We calculate the formation energy, mean nearest-neighbour distance and density of 18 crystals that contain silicon. We use MACE-MPA-0 and run the calculations in MACE 0.3.16. The table below shows the results. We list the mean atomic mass for comparison. It comes from the formula, not from the calculations. Keep in mind that calculations of this kind cannot tell us whether every crystal here can be made. Some are only known on paper.

| crystal | structure | formation energy (eV/atom) | mean nearest-neighbour distance (Å) | mean atomic mass (u) | density (g/cm³) |
|---|---|---|---|---|---|
| Ni2Si | Pnma | −0.56 | 2.326 | 48.5 | 7.351 |
| PdPtSi | Pm | −0.66 | 2.450 | 109.9 | 12.456 |
| TiSi2N4 | I-42d | −1.07 | 1.784 | 22.9 | 3.516 |
| Ti2SiGe | Cmmm | −0.49 | 2.598 | 49.1 | 5.320 |
| HfPtSiP | P4/nmm | −0.63 | 2.634 | 108.2 | 11.110 |
| Co5Si3Ge2 | P2/m | −0.27 | 2.381 | 52.4 | 7.850 |
| Si2GeSnO8 | P2 | −2.18 | 1.808 | 31.3 | 5.553 |
| Zr2SiGeO8 | Pmmm | −2.69 | 1.934 | 34.3 | 5.070 |
| SiSn3O8 | Pmm2 | −1.96 | 1.934 | 42.7 | 6.203 |
| SiO2 | Ima2 | −2.98 | 1.620 | 20.0 | 1.790 |
| Cd3SiO | Imma | −0.16 | 2.426 | 76.3 | 6.734 |
| TiSiN2O | Cc | −1.74 | 1.719 | 24.0 | 2.772 |
| ZrHfSi2 | Pmmm | −0.50 | 2.717 | 81.5 | 7.473 |
| Ti2W2SiGe | P4mm | −0.40 | 2.584 | 94.0 | 9.861 |
| NiIr3Si8 | Pmmm | −0.48 | 2.414 | 71.7 | 7.886 |
| MnPt6Si | P4/mmm | −0.35 | 2.754 | 156.7 | 17.302 |
| YPd2Si2 | I4/mmm | −0.96 | 2.546 | 71.6 | 6.913 |
| TiCo2PtSi4 | Pm | −0.52 | 2.345 | 59.1 | 7.286 |

As a rule, a higher formation energy comes with a larger mean nearest-neighbour distance. The rule is a tendency, not a law. HfPtSiP has a formation energy of −0.63 eV/atom and a mean nearest-neighbour distance of 2.634 Å. Co5Si3Ge2 has a higher formation energy, −0.27 eV/atom. Its mean nearest-neighbour distance, 2.381 Å, is nonetheless smaller. This pair goes against the trend. The mean formation energy is −1.95 eV/atom for the 6 crystals that contain oxygen and −0.57 eV/atom for all others. Cd3SiO has the highest formation energy in the table, at −0.16 eV/atom. SiO2 has the lowest, at −2.98 eV/atom.